This table holds calculated densities for 8 crystals of space group R3m that contain selenium. I ran the calculations in LAMMPS 22 Jul 2025 at the Stillinger-Weber level. The column with the mean atomic mass is taken from the formula, not from the calculations.

```
crystal	mean atomic mass (u)	density (g/cm³)
CdHg3Se4	128.76	7.628
Zn3Cd2Te3Se2	96.17	5.692
CdSe	95.69	5.740
Zn2Cd2TeSe2S	84.15	5.426
ZnCd3Se3S	83.95	5.433
ZnCd3Se2S2	78.08	5.244
Zn5Te2SeS2	72.52	5.032
Zn2SeS	60.45	4.685
```

Of the crystals listed, CdHg3Se4 has the highest density (7.628 g/cm³) and Zn2SeS the lowest density (4.685 g/cm³). The mean atomic mass tends to grow with the density, with some exceptions. I note CdSe and Zn3Cd2Te3Se2 as one departure from the rule. The density of CdSe (5.740 g/cm³) is higher than that of Zn3Cd2Te3Se2 (5.692 g/cm³), and still its mean atomic mass, 95.69 u, is lower than 96.17 u. Density is the mean atomic mass divided by the volume per atom. With the mass in u and the volume in Å³, multiplying by 1.6605 gives the density in g/cm³. The 5 crystals that contain sulfur have a mean density of 5.164 g/cm³, the others one of 6.353 g/cm³.